# Calculated formation energies of crystals of space group Cm

Calculations with PET-MAD-S 1.6 in UPET gave the formation energies shown here. The table contains 8 crystals of space group Cm. The mean atomic mass is not a result of the calculations. It follows from the formula.

```
crystal         mean atomic mass (u)  formation energy (eV/atom)
Ge2SnC3                           50                       0.529
Mg10Al3In                         31                      -0.027
Al3Ga3BiSb3As2                    85                      -0.287
GaIn3As2P2                        78                      -0.381
GePb3TeSe3                       132                      -0.496
Ba3CdSiGe4                        94                      -0.519
Al2GaInN4                         37                      -0.969
Mg2TeS                            52                      -1.329
```

Ge2SnC3 has the highest formation energy, with 0.529 eV/atom. Mg2TeS has the lowest, with -1.329 eV/atom. The mean atomic mass and the formation energy show no clear relation in this table.